### Project table of crystals that contain boron with mean nearest-neighbour distance and degree of spin polarisation near the Fermi level

We ran PBE calculations in GPAW on 7 crystals that contain boron and collected their mean nearest-neighbour distance and degree of spin polarisation near the Fermi level in the table below.

| crystal | mean nearest-neighbour distance (Å) | degree of spin polarisation (%) |
|---|---|---|
| Fe2MoB4 (Immm) | 1.95 | 63.71 |
| FeCoB2 (Pmc2_1) | 1.96 | 61.06 |
| LuFe2B2 (I4/mmm) | 2.20 | 7.90 |
| ScCrB4 (Pmmm) | 1.94 | 26.76 |
| Co2B (I4/mcm) | 2.13 | 49.14 |
| CoRuB (Fmmm) | 2.23 | 25.15 |
| FeBC (P-6m2) | 1.86 | 62.51 |

No crystal in the table has a mean nearest-neighbour distance above that of CoRuB (2.23 Å) or below that of FeBC (1.86 Å). On the whole, the mean nearest-neighbour distance goes down as the degree of spin polarisation near the Fermi level goes up. Expect some exceptions. For FeCoB2 and ScCrB4 the rule breaks down. The degree of spin polarisation near the Fermi level is 61.06 % for FeCoB2 and 26.76 % for ScCrB4, while the mean nearest-neighbour distance is 1.96 Å for FeCoB2 and 1.94 Å for ScCrB4, so the mean nearest-neighbour distance of FeCoB2 is larger.